We calculated the bulk modulus and transverse speed of sound of 8 crystals that contain tantalum with PET-OMAD-S in UPET 0.3.1 and list the results below.

| crystal | bulk modulus (GPa) | transverse speed of sound (km/s) |
|---|---|---|
| TaNbN2 (P-3m1) | 304.87 | 3.9 |
| Ta3VC4 (Pmmm) | 300.81 | 3.6 |
| Ti2Ta2NbC5 (Imm2) | 269.15 | 4.1 |
| TaCo3 (Cu3Au type) | 249.85 | 3.4 |
| Ta3SiC2 (P6_3/mmc) | 236.61 | 2.9 |
| TaNbC (P3m1) | 209.91 | 2.8 |
| TaInO4 (P2/c) | 175.42 | 2.9 |
| Ti7TaSi8 (Pmmm) | 136.48 | 3.1 |

Among these crystals, the transverse speed of sound is highest for Ti2Ta2NbC5 (4.1 km/s) and lowest for TaNbC (2.8 km/s). Ordered by transverse speed of sound, the crystals fall roughly into the same order of bulk modulus.

One departure from this trend concerns Ti7TaSi8 and TaNbC. Although the transverse speed of sound of Ti7TaSi8 is higher (3.1 km/s versus 2.8 km/s), its bulk modulus is lower (136.48 GPa versus 209.91 GPa). Crystals that contain niobium, 3 in number, average 3.6 km/s in transverse speed of sound, while the remainder average 3.2 km/s.